## Computed maximum atomic spin moment, mean nearest-neighbour distance and density of states near the Fermi level across films that contain titanium

The following table gives maximum atomic spin moment, mean nearest-neighbour distance and density of states near the Fermi level for each of 6 films that contain titanium, as calculated at the PBEsol level in the unnamed plane-wave code.

```
crystal	crystal structure	film	max. spin moment of an atom (μB)	mean nearest-neighbour distance (Å)	DOS within 0.2 eV of the Fermi level (states/eV per atom)
Ti3Cr2N5(100)	C2/m	8.5 Å	1.7	1.93	0.4
TiCr2S4(001)	C2/m	5.3 Å	1.3	2.31	0.8
Ti3CrN4(010)	C2/m	4.4 Å	1.3	1.99	0.6
TiAlFe2(110)	–	8 Å, Ti at the surface	1.2	2.46	1.0
TiAu(110)	Pmma	6.1 Å	0.9	2.68	1.1
TiCoGe(10-10)	P-62m	5.3 Å	0.7	2.44	1.1
```

The density of states near the Fermi level and the maximum atomic spin moment tend to move in opposite directions: a higher density of states near the Fermi level usually comes with a smaller maximum atomic spin moment. If the table is split into the 3 crystals that contain chromium and the remainder, the mean density of states near the Fermi level is 0.6 states/eV per atom in the first group and 1.1 states/eV per atom in the second.